### Bulk modulus, mean nearest-neighbour distance, Debye temperature and minimum optical phonon frequency of crystals that contain tungsten

Here we have 10 crystals that contain tungsten, and the table gives their bulk modulus, mean nearest-neighbour distance, Debye temperature and minimum optical phonon frequency as we calculate them with SevenNet-0 in SevenNet.

| crystal | bulk modulus (GPa) | mean nearest-neighbour distance (Å) | elastic Debye temperature (K) | min. optical phonon at Γ (cm⁻¹) |
|---|---|---|---|---|
| Ti4WN5 (Immm) | 301.38 | 2.123 | 572 | -70.6 |
| TaW6 (Fmmm) | 273.16 | 2.730 | 175 | 24.8 |
| W2MoN3 (Imm2) | 355.14 | 2.178 | 414 | 64.3 |
| Hf2VWC4 (C2/m) | 284.28 | 2.186 | 429 | 65.6 |
| WMo7N8 (Cm) | 348.76 | 2.142 | 577 | 67.8 |
| Ta2WMo (Immm) | 242.78 | 2.775 | 218 | 73.4 |
| Ti2WSi2 (P4/mbm) | 171.99 | 2.508 | 390 | 78.1 |
| Ta2WN3 (Amm2) | 332.49 | 2.213 | 443 | 82.8 |
| Ni2W (Cmcm) | 257.27 | 2.545 | 306 | 102.3 |
| WN (WC type) | 391.27 | 2.206 | 380 | 303.3 |

- The table shows a clear tendency. Crystals whose bulk modulus is higher mostly have a mean nearest-neighbour distance that is smaller.
- One exception shows up with WN and Ti4WN5: WN has the higher bulk modulus (391.27 GPa against 301.38 GPa), and still its mean nearest-neighbour distance is larger, 2.206 Å against 2.123 Å.
- The same thing happens with TaW6 and Ti2WSi2. Going from Ti2WSi2 to TaW6, the bulk modulus rises from 171.99 GPa to 273.16 GPa, and still the mean nearest-neighbour distance of TaW6, at 2.730 Å, is larger than the 2.508 Å of Ti2WSi2.
- Averaging the bulk modulus over the 5 crystals that contain nitrogen gives 345.81 GPa. Over the remaining crystals it gives 245.90 GPa.

Check the signs in the phonon table. A negative entry means the frequency is imaginary, and with an imaginary frequency the structure cannot stay stable in this form.